Computed density, formation energy and volume per atom for crystals that contain antimony

The following table holds density, formation energy and volume per atom of 13 crystals that contain antimony, as computed with PBEsol in VASP. The mean atomic mass follows from the formula of each crystal and is no output of the calculations.

```
crystal      structure  mean atomic mass (u)  density (g/cm³)  formation energy (eV/atom)  volume per atom (Å³)
Al2B2SbP3         Fmm2                 36.28             3.49                       −0.06                17.285
Cs2NbSbO6       P4/mmm                 57.65             6.90                       −1.90                13.870
Si3Sb4           Fd-3m                 81.61             5.25                        0.35                25.815
ZnSiSb2          I-42d                 84.25             5.15                        0.06                27.162
AuSbO2            P3m1                 87.68             8.95                       −0.39                16.267
Al3In2Sb5          R3m                 91.94             4.87                       −0.08                31.354
Al2Ga3InSb6       P31m                 92.38             5.15                       −0.09                29.776
In5Sb2As2P         R3m                 99.84             5.50                       −0.11                30.124
AlGa3BiSb3        Pmm2                101.30             5.70                       −0.06                29.487
Ga3InSb4         Pm-3m                101.38             6.92                        0.04                24.319
GaIn4Sb4N           Cm                103.00             6.03                        0.03                28.379
SbSeI             Pnma                109.21             5.44                       −0.41                33.322
In4BiSb3          Pmm2                129.19             6.05                       −0.04                35.473
```

For the formation energy, Si3Sb4 leads the table with 0.35 eV/atom, and Cs2NbSbO6 comes last with −1.90 eV/atom. Comparing the density with the formation energy across the table reveals no clear pattern. Cs2NbSbO6 matches Ga3InSb4 closely in density (6.90 g/cm³ against 6.92 g/cm³) but not in formation energy, where it has −1.90 eV/atom against 0.04 eV/atom. These results do not settle whether all the crystals can be made. A few of them exist only on paper.